Calculated maximum atomic spin moment, distance to the site's neighbours and substitution energy are given for 6 point defects in crystals that contain selenium. The calculations were done with rVV10 in the unnamed plane-wave code.

| crystal | crystal structure | defect | max. spin moment of an atom (μB) | mean distance to neighbours (Å) | substitution energy (eV) |
|---|---|---|---|---|---|
| InSe | R3m | Ir-doped, cell of 28 atoms | 0.9 | 2.51 | 2.728 |
| VSe2 | CdI2 type | S-doped, cell of 27 atoms | 0.8 | 2.36 | -0.529 |
| GeSe | Pnma | Mn-doped, cell of 32 atoms | 4.2 | 2.57 | 0.463 |
| TiSe2 | CdI2 type | Mn-doped, cell of 27 atoms | 2.8 | 2.52 | 2.096 |
| TiVSn2Se8 | Cm | I-doped, cell of 24 atoms | 1.2 | 2.97 | -0.761 |
| SbAsSe3 | Pnma | Si-doped, cell of 40 atoms | 0.2 | 2.69 | 0.812 |

Between maximum atomic spin moment and distance to the site's neighbours, no clear connection appears in this table. At the top of the range in maximum atomic spin moment stands Mn-doped GeSe, with 4.2 μB. At the bottom stands Si-doped SbAsSe3, with 0.2 μB.

Neutral defects are considered. The energies are for atoms exchanged with the pure elements.